Calculated formation energy, density and mean nearest-neighbour distance of crystals of space group C222 that contain silicon

The 15 crystals of space group C222 that contain silicon in the table were treated with PBE in VASP, and their formation energy, density and mean nearest-neighbour distance are given as calculated. The mean atomic mass is not a calculated result but follows directly from the chemical formula.

```
crystal     formation energy (eV/atom)  density (g/cm³)  mean atomic mass (u)  mean nearest-neighbour distance (Å)
TaW2Si6                        -0.3345              9.5                 79.68                               2.5603
Hf3TaSi8                       -0.4989              8.3                 78.42                               2.6073
Ta2WMoSi8                      -0.3541              8.4                 72.20                               2.5328
Ta2NbSi6                       -0.5041              7.8                 69.26                               2.5831
Hf2TiWSi8                      -0.4420              7.5                 67.78                               2.5723
Ta2VSi6                        -0.4604              7.6                 64.59                               2.5330
Zr2WMoSi8                      -0.4171              6.3                 57.24                               2.5600
Zr3TaSi8                       -0.5407              5.8                 56.61                               2.6211
ZrHfTi2Si8                     -0.5168              5.3                 49.18                               2.6007
Hf2SiGeO8                      -2.7150              6.7                 48.81                               1.8781
Ti2PdSi3                       -0.4629              5.4                 47.73                               2.5712
Ti3TaSi8                       -0.5413              5.3                 45.77                               2.5431
NbCr2Si6                       -0.3620              5.2                 40.60                               2.4798
Si2SnO6                        -2.2892              3.0                 30.10                               1.6612
NbSi2O6                        -2.5641              2.7                 27.23                               1.6611
```

Ordered by mean atomic mass, the crystals fall roughly into the same order of density. One departure from this trend concerns Zr3TaSi8 and Hf2SiGeO8. Although the mean atomic mass of Zr3TaSi8 is higher (56.61 u versus 48.81 u), its density is lower (5.8 g/cm³ versus 6.7 g/cm³). The lower density of Zr3TaSi8 relative to Hf2SiGeO8, despite its heavier atoms, follows from the space each atom occupies: the volume per atom is 16.076 Å³ for Zr3TaSi8 and 12.042 Å³ for Hf2SiGeO8. As density is mean atomic mass divided by volume per atom, the larger volume decides the comparison. The 3 crystals that contain oxygen have a mean density of 4.1 g/cm³, the others one of 6.9 g/cm³. Among these crystals, the density is highest for TaW2Si6 (9.5 g/cm³) and lowest for NbSi2O6 (2.7 g/cm³).